Films that contain sulfur: calculated ionisation energy, electron affinity and minimum direct gap

Below are 7 films that contain sulfur. For each one, SIESTA calculations at the PBEsol+D3 level give the ionisation energy, electron affinity and minimum direct gap shown. All calculations use geometries relaxed beforehand with PBE.

```
crystal	crystal structure	film	ionisation energy (eV)	electron affinity (eV)	minimum direct gap (eV)
CuBiSCl2(100)	Cmcm	8.0 Å	5.460	4.48	0.98
Cd3Hg2SeS4(11-20)	R3m	8.5 Å	5.682	4.33	1.35
MgCd2SeS2(11-20)	P3m1	8.4 Å	6.051	3.97	2.08
ZnS(10-10)	P6_3mc	6.7 Å	6.072	3.67	2.40
MgZn4SeS4(11-20)	R3m	7.8 Å	6.087	3.29	2.80
MgZn3Se2S2(11-20)	P3m1	4.0 Å	6.127	2.87	3.26
CsGaS2(001)	C2/c	8.3 Å	4.973	2.25	2.72
```

The electron affinity and the minimum direct gap mostly move in opposite directions: where the electron affinity is larger, the minimum direct gap is usually smaller. MgZn4SeS4(11-20) does not fit this tendency: its electron affinity is larger than that of CsGaS2(001) (3.29 eV against 2.25 eV), yet its minimum direct gap is larger, 2.80 eV against 2.72 eV. The mean minimum direct gap is 2.82 eV for the 3 crystals that contain zinc and 1.78 eV for the rest.